For a first look at crystals of space group Pm-3m that contain nitrogen, the table shows the density and lattice parameter a of 10 of them, as calculated with PBE in CP2K.

```
crystal  density (g/cm³)  a (Å)
HfIn3N4              9.1  4.726
Mn3NiN               7.8  3.698
Ga3InN4              7.2  4.433
Y3InN4               6.3  4.879
Zr3TiN4              6.7  4.543
ZnNi3N               7.9  3.777
HfNb3N4              9.7  4.445
Zr4CN3               7.1  4.620
GaAl3N4              4.9  4.130
Ga3AlN4              6.4  4.240
```

If you compare the lattice parameter a with the density, no clear pattern shows up in this table. We can split the table into two groups: 3 crystals that contain gallium, with a mean density of 6.2 g/cm³, and the rest, with a mean of 7.8 g/cm³.